Density of states near the Fermi level, surface energy, work function and mean nearest-neighbour distance of films with (110) faces that contain tungsten

Table below has 8 films with (110) faces that contain tungsten. Columns: density of states near the Fermi level, surface energy, work function and mean nearest-neighbour distance. All values calculated with PBEsol in Quantum ESPRESSO.

| crystal | crystal structure | film | DOS within 0.2 eV of the Fermi level (states/eV per atom) | surface energy (J/m²) | work function (eV) | mean nearest-neighbour distance (Å) |
|---|---|---|---|---|---|---|
| NbWC2(110) | P4/mmm | 4.4 Å | 0.550 | 1.6 | 3.9 | 2.0927 |
| WMoN(110) | Imma | 4.5 Å | 0.938 | 3.1 | 4.3 | 1.9780 |
| TiCu2AgW(110) | I4mm | 7.7 Å | 0.947 | 2.0 | 4.3 | 2.5784 |
| Nb2WMo2(110) | C2/m | 4.2 Å | 1.152 | 3.1 | 4.3 | 2.4762 |
| NbW4(110) | I4/mmm | 4.5 Å | 1.112 | 3.3 | 4.6 | 2.5820 |
| W5Mo2(110) | C2/m | 8.6 Å | 0.843 | 3.7 | 4.6 | 2.6078 |
| W(110) | bcc | 4.5 Å | 1.013 | 3.5 | 4.7 | 2.6010 |
| FeW3(110) | Fm-3m | 4.4 Å | 1.172 | 3.1 | 4.8 | 2.4907 |

Largest value of work function is for FeW3(110) (4.8 eV). Smallest is for NbWC2(110) (3.9 eV). Sorting by surface energy roughly sorts by work function too. A higher surface energy mostly goes with a larger work function.

Compare W5Mo2(110) and FeW3(110). W5Mo2(110) has the higher surface energy, 3.7 J/m² against 3.1 J/m². But its work function is smaller, 4.6 eV against 4.8 eV. Of these crystals, 3 contain niobium. Their work functions average 4.3 eV, against 4.5 eV for the others.